# Calculated minimum direct gaps for crystals of three elements

The following table holds calculated values of the minimum direct gaps for 12 crystals of three elements. The calculations were done with PBEsol in FLEUR. The calculations were done on structures that had previously been relaxed with r2SCAN. The mean atomic mass is not a result of the calculations but follows directly from the formula.

| crystal | structure | minimum direct gap (eV) | mean atomic mass (u) |
|---|---|---|---|
| HfRhSb | half-Heusler | 1.53 | 134.4 |
| LuAlO3 | Imma | 4.46 | 50.0 |
| Be5CdTe6 | P31m | 2.26 | 76.9 |
| ZrAlAu | half-Heusler | 0.46 | 105.1 |
| Na2SnCl6 | Fm-3m | 2.28 | 41.9 |
| LaLuO3 | P3m1 | 4.27 | 72.4 |
| HfSnO4 | P-4m2 | 2.08 | 60.2 |
| LiGaTe2 | I-42d | 1.67 | 83.0 |
| Cd4Se3S | P3m1 | 0.53 | 89.8 |
| Cs3ScCl6 | Fm-3m | 4.10 | 65.6 |
| SrBi2O6 | P-31m | 1.57 | 66.8 |
| HfZnN2 | P3m1 | 2.41 | 68.0 |

The minimum direct gap is largest for LuAlO3 (4.46 eV) and smallest for ZrAlAu (0.46 eV). Where the minimum direct gap is larger, the mean atomic mass is mostly lower. This does not hold for LaLuO3 and HfSnO4. The minimum direct gap of LaLuO3 is larger (4.27 eV against 2.08 eV), but its mean atomic mass is higher, at 72.4 u against 60.2 u.